The table below lists the effective hole masses of 13 crystals that contain oxygen, as calculated with PBEsol in Quantum ESPRESSO. Unlike the other columns, the mean atomic mass is obtained directly from the composition.

| crystal | structure | hole mass (mₑ) | mean atomic mass (u) |
|---|---|---|---|
| AlGaIn2O6 | Cm | 2.5 | 42.23 |
| InTlB2O6 | R-3 | 1.5 | 43.68 |
| ZnGa2GeO6 | I4/m | 0.8 | 37.34 |
| Li4SO | P-43m | 1.7 | 12.64 |
| ZrTiGe2O8 | I-4m2 | 2.4 | 34.36 |
| SrLaInO4 | I4mm | 0.7 | 57.91 |
| ZrHf2TiO8 | C2/m | 2.2 | 52.01 |
| AlGaO3 | R32 | 1.5 | 28.94 |
| CsAuO | Cmcm | 0.7 | 115.29 |
| SiGeO4 | P2_1/c | 1.3 | 27.45 |
| CsLaMoO5 | P4/nmm | 2.8 | 55.97 |
| Zr2HfSnO8 | P-1 | 1.8 | 50.64 |
| Cd2SeSO8 | Amm2 | 1.5 | 38.65 |

Separating the 3 crystals that contain zirconium from the others gives mean effective hole masses of 2.1 mₑ and 1.5 mₑ, respectively. No clear relation between mean atomic mass and effective hole mass is apparent in this table.